### Log entry, strontium vacancies in crystals that contain oxygen: outward shift of the neighbours, maximum shift of a host atom and defect formation energy

For this entry we calculated the outward shift of the neighbours, maximum shift of a host atom and defect formation energy of 10 strontium vacancies in crystals that contain oxygen, using MACE-MPA-0 as implemented in MACE 0.3.16.

| crystal | crystal structure | defect | mean outward shift of neighbours (Å) | max. shift of a host atom (Å) | defect formation energy (eV) |
|---|---|---|---|---|---|
| Sr2ZrSnO6 | I4/m | Sr vacancy, cell of 29 atoms | 0.142 | 0.3 | 8.0 |
| Sr2TiSnO6 | I4/m | Sr vacancy, cell of 29 atoms | 0.070 | 0.3 | 8.4 |
| Sr2ZrTiO6 | I4/m | Sr vacancy, cell of 29 atoms | 0.075 | 0.3 | 8.0 |
| Sr2ZrRuO6 | I4/m | Sr vacancy, cell of 29 atoms | 0.064 | 0.3 | 5.4 |
| SrTiO3 | I4/mcm | Sr vacancy, cell of 39 atoms | 0.083 | 0.2 | 7.7 |
| Sr2CuO3 | Immm | Sr vacancy, cell of 29 atoms | 0.188 | 0.2 | 5.6 |
| Sr2HfTiO6 | I4/m | Sr vacancy, cell of 39 atoms | 0.106 | 0.2 | 7.4 |
| SrAu2O4 | I4_1/a | Sr vacancy, cell of 27 atoms | 0.094 | 0.1 | 8.5 |
| Ba3Sr5Ti8O24 | P4/mmm | Sr vacancy (site 4 of 4), cell of 39 atoms | 0.082 | 0.1 | 7.8 |
| SrTa2O6 | P4/mmm | Sr vacancy, cell of 35 atoms | 0.071 | 0.1 | 7.8 |

In this table, the outward shift of the neighbours and the maximum shift of a host atom show no clear relation to each other. Of all the entries, the Sr vacancy in Sr2CuO3 has the largest outward shift of the neighbours, at 0.188 Å, and the Sr vacancy in Sr2ZrRuO6 has the smallest, at 0.064 Å. Keep in mind that the defects are neutral and that their energies assume atoms are exchanged with the pure elements.